Here I collect 11 crystals of space group Fm-3m together with their Debye temperature, elastic constant C11 and mean nearest-neighbour distance. All values come from my own PET-OMat-S calculations in UPET 0.3.1.

```
crystal    elastic Debye temperature (K)  C11 (GPa)  mean nearest-neighbour distance (Å)
Rb2WI6                              93.9       11.9                                 3.07
Rb2WBr6                            100.8       12.6                                 2.84
Rb2WCl6                            128.8       15.9                                 2.67
K2CoAgF6                           258.5       84.7                                 2.16
Ca6SnBiN2                          363.8      104.8                                 2.66
CaMnF6                             417.0      153.9                                 1.89
GaCu7                              329.7      164.8                                 2.58
Cu7Rh                              346.3      189.2                                 2.58
La2MnCoO6                          435.9      242.8                                 2.08
Zn2Ni6C                            454.3      258.6                                 2.03
FeNi6Pt                            431.4      262.4                                 2.54
```

The Debye temperature ranges from 93.9 K for Rb2WI6 up to 454.3 K for Zn2Ni6C. As a rough rule, the higher the Debye temperature, the higher the elastic constant C11, with some exceptions. Not every pair fits. For Ca6SnBiN2 and GaCu7 the Debye temperature is 363.8 K and 329.7 K, the elastic constant C11 104.8 GPa and 164.8 GPa, so Ca6SnBiN2 has the lower elastic constant C11 in spite of its higher Debye temperature.